**Density and volume per atom of crystals that contain nickel**

For 15 crystals that contain nickel, the density and volume per atom were calculated with PBEsol using Quantum ESPRESSO 7.5, and the results are given below. The mean atomic mass listed in the table follows from the formula of each crystal rather than from the computed results.

```
crystal        structure  density (g/cm³)  mean atomic mass (u)  volume per atom (Å³)
LaNi2Sn2          I4/mmm             8.09                  98.7                  20.3
NiSi3P4            I-42m             3.21                  33.4                  17.2
Ni3Se4              C2/m             7.31                  70.3                  16.0
Al7Ni              P-6m2             3.37                  30.9                  15.3
InNi2Au2Pd2Ge       P3m1            12.42                 114.0                  15.2
Ti2Ni              Fd-3m             5.93                  51.5                  14.4
TaAlNi              Cmmm            10.44                  88.9                  14.1
HfNiSi2           P4/mmm             8.76                  73.3                  13.9
CoNi4Si10         I4/mmm             4.95                  38.3                  12.9
CoNi4Si10           R-3m             4.95                  38.3                  12.9
NiS            NiAs type             5.91                  45.4                  12.7
Al6Ni3PtRh2         Pmm2             8.05                  61.6                  12.7
CoNi3Si4          Pmc2_1             6.16                  43.4                  11.7
Fe2CoNi             R-3m             8.84                  57.3                  10.8
FeNiB2            Pmn2_1             7.37                  34.0                   7.7
```

The volume per atom and the mean atomic mass appear to be unrelated for the crystals listed here. Al7Ni and InNi2Au2Pd2Ge have nearly the same volume per atom (15.3 Å³ and 15.2 Å³), but clearly different values of the mean atomic mass (30.9 u and 114.0 u). The volume per atom ranges from 7.7 Å³ for FeNiB2 to 20.3 Å³ for LaNi2Sn2.